## Mean nearest-neighbour distance, band gap and density across crystals of space group P-3m1 that contain oxygen

Calculations with vdW-DF-C09 in SIESTA gave the mean nearest-neighbour distance, band gap and density listed here. The table holds 10 crystals of space group P-3m1 that contain oxygen. Mean atomic mass comes from the formula alone. No calculation is needed.

```json
[
  {"crystal": "La2O3", "mean nearest-neighbour distance (Å)": 2.4257, "mean atomic mass (u)": 65.2, "band gap (eV)": 3.80, "density (g/cm³)": 6.8},
  {"crystal": "Sc2Ge2O5", "mean nearest-neighbour distance (Å)": 2.1938, "mean atomic mass (u)": 35.0, "band gap (eV)": 0.92, "density (g/cm³)": 4.5},
  {"crystal": "Y2GaInO6", "mean nearest-neighbour distance (Å)": 2.1792, "mean atomic mass (u)": 45.8, "band gap (eV)": 1.09, "density (g/cm³)": 5.4},
  {"crystal": "In2O3", "mean nearest-neighbour distance (Å)": 2.1750, "mean atomic mass (u)": 55.5, "band gap (eV)": 0.52, "density (g/cm³)": 7.4},
  {"crystal": "Lu2GaInO6", "mean nearest-neighbour distance (Å)": 2.1463, "mean atomic mass (u)": 63.0, "band gap (eV)": 0.99, "density (g/cm³)": 7.7},
  {"crystal": "Sc2GaInO6", "mean nearest-neighbour distance (Å)": 2.0653, "mean atomic mass (u)": 37.0, "band gap (eV)": 2.00, "density (g/cm³)": 5.0},
  {"crystal": "Al2GaInO6", "mean nearest-neighbour distance (Å)": 1.9258, "mean atomic mass (u)": 33.5, "band gap (eV)": 2.47, "density (g/cm³)": 5.3},
  {"crystal": "GaInCu2O4", "mean nearest-neighbour distance (Å)": 1.9111, "mean atomic mass (u)": 47.0, "band gap (eV)": 0.39, "density (g/cm³)": 6.3},
  {"crystal": "ScGaCu2O4", "mean nearest-neighbour distance (Å)": 1.8960, "mean atomic mass (u)": 38.2, "band gap (eV)": 1.02, "density (g/cm³)": 5.4},
  {"crystal": "CdH2O2", "mean nearest-neighbour distance (Å)": 1.2571, "mean atomic mass (u)": 29.3, "band gap (eV)": 1.52, "density (g/cm³)": 5.1}
]
```

Lu2GaInO6 has the highest density, at 7.7 g/cm³. Sc2Ge2O5 has the lowest, at 4.5 g/cm³. Sort the crystals by density. The mean atomic mass then mostly rises along the list. So a higher density tends to go with a higher mean atomic mass. Al2GaInO6 and Sc2GaInO6 are one exception. The density of Al2GaInO6 is higher (5.3 g/cm³ against 5.0 g/cm³). But its mean atomic mass is lower (33.5 u against 37.0 u). Sc2GaInO6 is less dense than Al2GaInO6, although its atoms are heavier. The reason is volume. Each atom of Sc2GaInO6 takes up 12.3 Å³, against 10.4 Å³ in Al2GaInO6. Density is mean atomic mass over volume per atom, so this explains the difference fully. CdH2O2 and Sc2Ge2O5 are another exception. The density of CdH2O2 is higher, 5.1 g/cm³ against 4.5 g/cm³. Yet its mean atomic mass is lower: 29.3 u against 35.0 u. Why is Sc2Ge2O5 less dense than CdH2O2? Its atoms are heavier, but they take up more room: 12.8 Å³ per atom, against 9.5 Å³. Density is mean atomic mass divided by volume per atom. The larger volume more than makes up for the higher mass. For the 3 crystals that contain scandium, the mean density comes to 5.0 g/cm³. For all other crystals, it comes to 6.3 g/cm³.